For 10 crystals of space group P-3m1, we calculated the densities of states near the Fermi level with r2SCAN, using GPAW 26.7.0. The results are collected in the table below. All structures had already been relaxed with PBEsol. The calculations here used those structures. The mean atomic mass is listed for reference. It was not computed. It is fixed by the formula.

| crystal | mean atomic mass (u) | DOS within 0.2 eV of the Fermi level (states/eV per atom) |
|---|---|---|
| HfTaN2 | 96.86 | 0.397 |
| HfCrSb2 | 118.50 | 0.571 |
| BaSi2 | 64.50 | 0.340 |
| Al3Ni2 | 39.67 | 0.234 |
| NbW2 | 153.53 | 0.411 |
| Ta2NbC3 | 81.81 | 0.288 |
| TaAl | 103.97 | 0.558 |
| HfMo3N4 | 65.30 | 0.346 |
| Sr2TiMoTe6 | 108.47 | 0.644 |
| Nb2C | 65.94 | 0.346 |

A rough rule holds in this set. A higher mean atomic mass tends to come with a higher density of states near the Fermi level. Treat it as a tendency only. The trend does not hold for every pair. Compare NbW2 with Sr2TiMoTe6. The mean atomic mass of NbW2 is 153.53 u, that of Sr2TiMoTe6 is 108.47 u. But the density of states near the Fermi level of NbW2 is lower, at 0.411 states/eV per atom against 0.644 states/eV per atom. In this set, Sr2TiMoTe6 has the highest density of states near the Fermi level: 0.644 states/eV per atom. Al3Ni2 lies at the other end, with 0.234 states/eV per atom.